Electron affinity, surface energy, minimum direct gap and mean nearest-neighbour distance computed for a set of films that contain zinc

We calculated electron affinity, surface energy, minimum direct gap and mean nearest-neighbour distance for 9 films that contain zinc. All values come from PBE calculations carried out in Quantum ESPRESSO.

```
crystal           crystal structure    film  electron affinity (eV)  surface energy (J/m²)  minimum direct gap (eV)  mean nearest-neighbour distance (Å)
ZnS(11-20)                 wurtzite   5.8 Å                     3.5                   0.39                     2.73                                2.295
MgZnCdTe3(11-20)               P3m1   6.8 Å                     3.6                   0.25                     1.81                                2.715
Zn5Se2S3(11-20)                 R3m   5.9 Å                     3.7                   0.37                     2.39                                2.335
Ba2ZnMoO6(110)                Fm-3m  11.6 Å                     3.5                   0.69                     1.96                                2.104
Zn5TeSe4(100)                 I-4m2   8.3 Å                     3.8                   0.28                     1.54                                2.454
Zn4CdSe5(11-20)                 R3m   8.2 Å                     4.0                   0.27                     1.68                                2.453
ZnSe(110)               zinc blende   8.1 Å                     3.9                   0.31                     1.84                                2.428
MgZnF4(100)                    Cmmm   6.7 Å                     4.8                   0.41                     4.50                                1.977
ZnHg2Se2S(010)                   Cm   6.3 Å                     4.5                   0.21                     1.05                                2.453
```

On the whole, mean nearest-neighbour distance and surface energy move in opposite directions here: where the mean nearest-neighbour distance is larger, the surface energy is mostly lower. The tendency does not hold for Zn5TeSe4(100) and ZnHg2Se2S(010). Although the mean nearest-neighbour distance of Zn5TeSe4(100) is larger (2.454 Å compared with 2.453 Å), its surface energy of 0.28 J/m² is higher than the 0.21 J/m² of ZnHg2Se2S(010).